Table of elastic constant C13, Poisson's ratio and bulk modulus, crystals of two elements

The table holds calculated elastic constant C13, Poisson's ratio and bulk modulus of 7 crystals of two elements. Method: PET-OMat-S+D3(BJ). Program: UPET. No calculation is needed for the mean atomic mass. The formula gives it.

\begin{tabular}{lrrrrr}
\hline
crystal & structure & C13 (GPa) & Poisson's ratio & bulk modulus (GPa) & mean atomic mass (u) \\
\hline
Bi2S3 & R-3m & 21.2 & 0.27 & 36 & 103 \\
VBr2 & CdI2 type & 10.6 & 0.23 & 27 & 70 \\
InF3 & R-3c & 24.9 & 0.16 & 24 & 43 \\
BiF5 & I4/m & 3.4 & 0.20 & 23 & 51 \\
VI2 & CdI2 type & 10.2 & 0.24 & 23 & 102 \\
VCl2 & CdI2 type & 9.4 & 0.23 & 19 & 41 \\
MgI2 & CdI2 type & 5.3 & 0.24 & 18 & 93 \\
\hline
\end{tabular}

The Poisson's ratio is highest for Bi2S3 (0.27) and lowest for InF3 (0.16). Crystals with a higher mean atomic mass mostly have a higher Poisson's ratio as well. BiF5 does not follow this. Its mean atomic mass is higher than that of VCl2, 51 u against 41 u. Yet its Poisson's ratio is lower: 0.20 against 0.23.